Computed volume per atom, net spin moment per atom, formation energy and band gap on the k-point mesh of selected crystals that contain oxygen

This table collects calculated volume per atom, net spin moment per atom, formation energy and band gap on the k-point mesh for 10 crystals that contain oxygen, obtained with PBE+U in VASP. Gaps under 0.1 eV are given as zero.

```
crystal      structure  volume per atom (Å³)  net moment per atom (μB)  formation energy (eV/atom)  gap on the k-point mesh (eV)
Li3Co3RuO8        R-3m                  9.22                     0.133                      -1.626                          0.00
TiCr2O6       P4_2/mnm                 10.24                     0.444                      -2.482                          0.00
Mn3Zn2InO8        R-3m                 11.71                     0.857                      -1.900                          0.00
NiPb2B2O6       P2_1/c                 13.41                     0.000                      -2.065                          2.90
NiSbO2F2          C2/c                 13.53                     0.000                      -1.927                          0.00
Mg2NiAs2O8      P2_1/c                 13.65                     0.000                      -2.154                          3.33
V2Te2O9           Fdd2                 14.08                     0.000                      -1.915                          2.38
Fe6PtO8           C2/m                 14.65                     0.000                      -1.279                          1.40
Ba5Cr2BiO10     I4/mmm                 16.29                     0.278                      -2.577                          0.00
RbCrTe2O8         P321                 19.43                     0.000                      -1.593                          2.09
```

The net spin moment per atom and the band gap on the k-point mesh tend to move in opposite directions: a larger net spin moment per atom usually goes with a smaller band gap on the k-point mesh. Taking the 3 crystals that contain nickel separately, their mean band gap on the k-point mesh is 2.08 eV, compared with 0.84 eV for the remaining crystals.